Volume per atom and density for a set of crystals that contain zinc

Values: volume per atom and density of 15 crystals that contain zinc, obtained from PBEsol calculations run in VASP 6.6.1. Unlike the other columns, the mean atomic mass is fixed by the formula.

```
crystal           structure  volume per atom (Å³)  mean atomic mass (u)  density (g/cm³)
Na2ZnF4                 I-4                  18.1                  26.8              2.5
Sr3Zn            Cu3Au type                  38.7                  82.1              3.5
ZnS                      P1                  19.6                  48.7              4.1
Mg3Zn5O8                 Cm                  11.9                  33.0              4.6
HfZnS3     cubic perovskite                  23.2                  68.0              4.9
ZnAg2SnS4               I-4                  22.3                  66.0              4.9
TiZnO3                  R-3                  10.2                  32.2              5.2
ZnO                P4_2/mnm                  12.4                  40.7              5.5
MgZn2O3               P-3m1                   9.6                  33.8              5.9
ZnCd2Te3             P6/mmm                  31.2                 112.2              6.0
ZnSb                   Pbca                  23.8                  93.6              6.5
ZnO               NiAs type                   9.9                  40.7              6.8
LaZn5                P6/mmm                  17.4                  77.6              7.4
ZnCo2             CdI2 type                  11.2                  61.1              9.1
ZnPt3S4               Pm-3m                  15.5                  97.4             10.4
```

The largest volume per atom belongs to Sr3Zn (38.7 Å³), the smallest to MgZn2O3 (9.6 Å³). Where the mean atomic mass is higher, the volume per atom tends to be larger too. The trend fails for ZnCo2 against Na2ZnF4. With the higher mean atomic mass (61.1 u against 26.8 u), ZnCo2 has the smaller volume per atom (11.2 Å³ against 18.1 Å³). ZnPt3S4 and HfZnS3 likewise run against the trend, since the mean atomic mass of ZnPt3S4 is higher, 97.4 u compared with 68.0 u, while its volume per atom is smaller, 15.5 Å³ compared with 23.2 Å³. Averaged over the 5 crystals that contain oxygen, the volume per atom is 10.8 Å³, against 22.1 Å³ for the remainder.